Results for crystals of space group Amm2: minimum direct gap and effective hole mass

This page gives calculated minimum direct gap and effective hole mass for 12 crystals of space group Amm2. The calculations were done in VASP at the LAK level. The crystal structures had been relaxed with r2SCAN before these calculations.

| crystal | minimum direct gap (eV) | hole mass (mₑ) |
|---|---|---|
| SnH5CI3N2 | 1.03 | 0.129 |
| Al4Sb3As | 1.10 | 0.233 |
| Zr3HfSe8 | 0.93 | 0.347 |
| Sc5GaN6 | 2.21 | 0.403 |
| Y5GaN6 | 1.31 | 0.428 |
| Zr3HfS8 | 1.47 | 0.474 |
| Al5GaN6 | 3.89 | 0.543 |
| PbP2H5CI3 | 1.85 | 0.744 |
| SnP2H5CI3 | 1.61 | 0.787 |
| GeP2H5CI3 | 1.73 | 0.836 |
| CrMoO6 | 2.17 | 1.525 |
| La3AlO6 | 3.60 | 5.262 |

On the whole, the minimum direct gap and the effective hole mass go up together: a larger minimum direct gap tends to come with a larger effective hole mass. The trend breaks for Sc5GaN6 and SnP2H5CI3. Sc5GaN6 has a minimum direct gap of 2.21 eV and SnP2H5CI3 one of 1.61 eV, yet the effective hole mass is 0.403 mₑ for Sc5GaN6 and 0.787 mₑ for SnP2H5CI3, so smaller for Sc5GaN6.

Al5GaN6 comes out with the largest minimum direct gap, at 3.89 eV, while Zr3HfSe8 has the smallest minimum direct gap, at 0.93 eV. Averaged over the 3 crystals that contain aluminium, the minimum direct gap is 2.86 eV. For the rest it is 1.59 eV. Down the group, the minimum direct gap moves back and forth rather than steadily: GeP2H5CI3 1.73 eV, SnP2H5CI3 1.61 eV, PbP2H5CI3 1.85 eV.